# Table of mean nearest-neighbour distance and band gap for films that contain bismuth

In the table I have put together the mean nearest-neighbour distance and band gap of 8 films that contain bismuth. I calculated every value myself in CP2K at the PBE+D3(BJ) level.

| crystal | crystal structure | film | mean nearest-neighbour distance (Å) | band gap (eV) |
|---|---|---|---|---|
| Sr2Tl3Bi3(111) | – | 12 Å, Tl at the surface | 3.437 | 0.00 |
| Sr2Bi3P3(111) | – | 12 Å, P at the surface | 2.939 | 0.00 |
| Sr2Sn3Bi3(111) | – | 12 Å, Sn at the surface | 3.305 | 0.00 |
| SrBi3(111) | – | 12 Å, Bi at the surface | 3.446 | 0.00 |
| AlGaBiAs(11-20) | R3m | 8.6 Å | 2.541 | 0.66 |
| LaBiSe2O(100) | P4/nmm | 8.2 Å | 2.541 | 0.69 |
| Bi2TeO2(101) | I4/mmm | 3.8 Å | 2.356 | 0.97 |
| BiSb3Te4Se2(010) | Cm | 4.2 Å | 2.736 | 1.23 |

I split the table into the 4 crystals that contain strontium and the rest. The first group has a mean band gap of 0.00 eV, the second one of 0.89 eV. Crystals with a larger band gap mostly have a smaller mean nearest-neighbour distance, though this is a tendency and not a strict rule. For BiSb3Te4Se2(010) and AlGaBiAs(11-20), the relation is reversed. The band gap of BiSb3Te4Se2(010) is larger (1.23 eV against 0.66 eV), but its mean nearest-neighbour distance is larger (2.736 Å against 2.541 Å).